### Sheets that contain hydrogen: electron affinity, band gap and ionisation energy

The table lists 8 sheets that contain hydrogen together with their electron affinity, band gap and ionisation energy, calculated with r2SCAN+rVV10 in VASP.

| crystal | form | electron affinity (eV) | band gap (eV) | ionisation energy (eV) |
|---|---|---|---|---|
| GeH | single layer | 3.4 | 1.57 | 5.0 |
| SiH | single layer | 2.8 | 2.44 | 5.3 |
| CdH2O2 | 3 layers | 2.1 | 2.40 | 4.5 |
| SnPHO3 | single layer | 1.9 | 4.44 | 6.4 |
| CrH2O2 | 2 layers | 1.7 | 1.02 | 2.7 |
| FeH2O2 | 3 layers | 1.0 | 0.24 | 1.2 |
| NiH2O2 | 3 layers | 0.9 | 1.95 | 2.8 |
| MgH2O2 | single layer | 0.8 | 3.97 | 4.7 |

With respect to the ionisation energy, the extremes are SnPHO3 at 6.4 eV and FeH2O2 at 1.2 eV. Crystals with a larger band gap tend to have a higher ionisation energy as well. Of CdH2O2 and GeH, it is CdH2O2 that has the larger band gap (2.40 eV, against 1.57 eV for GeH). Its ionisation energy, however, is lower: 4.5 eV against 5.0 eV.